### Films that contain indium, computed electron affinity and minimum direct gap

The table lists the electron affinity and minimum direct gap of 8 films that contain indium, calculated with r2SCAN+D3(BJ)-ATM in the unnamed code.

| crystal | crystal structure | film | electron affinity (eV) | minimum direct gap (eV) |
|---|---|---|---|---|
| InN(10-10) | wurtzite | 6.1 Å | 4.49 | 0.757 |
| In4CdSb4S(11-20) | R3m | 6.8 Å | 4.27 | 0.854 |
| In2AgAsSe2(100) | I-4m2 | 4.3 Å | 4.17 | 0.588 |
| AlInSbAs(11-20) | P3m1 | 15.3 Å | 4.08 | 1.008 |
| Ga2InAs3(100) | Imm2 | 4.1 Å | 3.51 | 1.998 |
| Al2GaInN4(100) | I-4 | 4.6 Å | 3.43 | 1.165 |
| ScInN2(11-20) | P3m1 | 5.3 Å | 3.35 | 1.432 |
| YScInN3(010) | Imm2 | 4.7 Å | 2.10 | 1.972 |

A larger electron affinity mostly goes with a smaller minimum direct gap in this table. Ga2InAs3(100) has a larger electron affinity than ScInN2(11-20) (3.51 eV against 3.35 eV). Its minimum direct gap is nevertheless larger: 1.998 eV against 1.432 eV.

Of the listed crystals, 4 contain nitrogen. Their mean electron affinity is 3.34 eV, against 4.01 eV for the remainder. Range of the electron affinity: from 2.10 eV for YScInN3(010) to 4.49 eV for InN(10-10).